This table collects calculated values for 15 crystals of space group P-31c that contain fluorine. The properties shown are lattice parameter c and volume per atom, and every value comes from PBE+U calculations in VASP 6.6.1.

| crystal | c (Å) | volume per atom (Å³) |
|---|---|---|
| BaVCuF6 | 10.99 | 16.78 |
| LiVPbF6 | 10.64 | 14.61 |
| SrVCuF6 | 10.41 | 15.40 |
| CaVCuF6 | 9.86 | 14.02 |
| CaMnZnF6 | 9.84 | 14.06 |
| VCdCuF6 | 9.73 | 13.87 |
| NaCaCrF6 | 9.61 | 14.01 |
| CrCdCuF6 | 9.59 | 13.68 |
| CaTlFeF6 | 9.40 | 16.10 |
| CaCoAgF6 | 9.38 | 14.58 |
| MgVCuF6 | 9.22 | 12.01 |
| FeAgPtF6 | 9.14 | 14.18 |
| VZnAgF6 | 9.10 | 13.24 |
| MgNiAgF6 | 9.03 | 12.32 |
| GaNiAgF6 | 8.93 | 12.65 |

The crystal with the largest lattice parameter c is BaVCuF6 (10.99 Å), and the one with the smallest lattice parameter c is GaNiAgF6 (8.93 Å). There is a tendency in the table: where the lattice parameter c is larger, the volume per atom is usually larger as well. It is a tendency, not a strict law, so some crystals may not follow it. We can see an exception when we compare CaVCuF6 with CaTlFeF6. CaVCuF6 has the larger lattice parameter c (9.86 Å against 9.40 Å), and yet its volume per atom of 14.02 Å³ is smaller than the 16.10 Å³ of CaTlFeF6. Consider the series MgVCuF6 9.22 Å, CaVCuF6 9.86 Å, SrVCuF6 10.41 Å, BaVCuF6 10.99 Å. Only one element changes here, each time to the next one down the same group, and the lattice parameter c goes up at each step.